**Defect formation energy, maximum shift of a host atom and outward shift of the neighbours for a set of point defects in crystals that contain antimony**

This table holds 17 point defects in crystals that contain antimony. The defect formation energy, maximum shift of a host atom and outward shift of the neighbours shown for each were calculated with PET-MAD-S 1.6+D3(BJ) in UPET.

| crystal | crystal structure | defect | defect formation energy (eV) | max. shift of a host atom (Å) | mean outward shift of neighbours (Å) |
|---|---|---|---|---|---|
| Sb4Se3S3 | Pm | Sb vacancy (next to 3 S and 3 Se), cell of 39 atoms | 2.5 | 1.880 | -0.4 |
| GaB2Sb2As | Imm2 | Ga-on-B antisite, cell of 30 atoms | -0.3 | 0.286 | 0.2 |
| BiSbTe2S | R3m | Sb-on-S antisite, cell of 35 atoms | 1.5 | 0.141 | 0.1 |
| In2SbAs | P-4m2 | As vacancy, cell of 31 atoms | 2.6 | 0.444 | -0.4 |
| AlGaIn2SbAs3 | Pm | In-on-As antisite (next to 2 Al, 1 Ga and 1 In), cell of 32 atoms | 2.7 | 0.187 | 0.1 |
| Bi2Sb2Te3Se3 | R3m | Te-on-Bi antisite (next to 3 Se and 3 Te), cell of 30 atoms | 1.3 | 0.090 | 0.0 |
| Bi3SbTe6 | – | Te vacancy (site 1 of 6), sheet, cell of 19 atoms | 1.5 | 0.334 | -0.1 |
| Sb2Te2Se | Cm | Se vacancy (site 2 of 3), cell of 29 atoms | 1.7 | 0.154 | 0.0 |
| Sb6Te4Se4S | Cm | Sb vacancy (site 1 of 4), cell of 29 atoms | 1.2 | 0.558 | 0.1 |
| BiSb3Te5Se | R3m | Sb vacancy (site 2 of 3), cell of 29 atoms | 1.8 | 0.174 | 0.0 |
| Sb4Te5S | P1 | S-on-Te antisite (site 4 of 5), cell of 30 atoms | -0.1 | 0.204 | -0.1 |
| Na3SbSe4 | I-43m | Se vacancy, cell of 31 atoms | 0.8 | 0.327 | -0.3 |
| Sb2SeSI2 | P2_1/m | Se vacancy, cell of 23 atoms | 1.5 | 0.579 | -0.2 |
| InSb3Te3Se3 | P1 | Se-on-Sb antisite (site 3 of 3), cell of 30 atoms | 1.2 | 0.485 | 0.2 |
| BiSb3Te6 | Cm | Sb vacancy (site 3 of 3), cell of 29 atoms | 1.6 | 0.186 | 0.0 |
| BiSbTe2Se | R3m | Bi-on-Sb antisite, cell of 35 atoms | -0.4 | 0.078 | 0.0 |
| Sb2TeSe2 | R-3m | Sb-on-Se antisite, cell of 35 atoms | 0.7 | 0.114 | -0.1 |

The defect formation energy ranges from -0.4 eV for the Bi-on-Sb antisite in BiSbTe2Se up to 2.7 eV for the In-on-As antisite in AlGaIn2SbAs3. In this table, defect formation energy and maximum shift of a host atom are not related in any clear way. Averaged over the 3 crystals that contain indium, the defect formation energy is 2.2 eV, against 1.1 eV for the rest.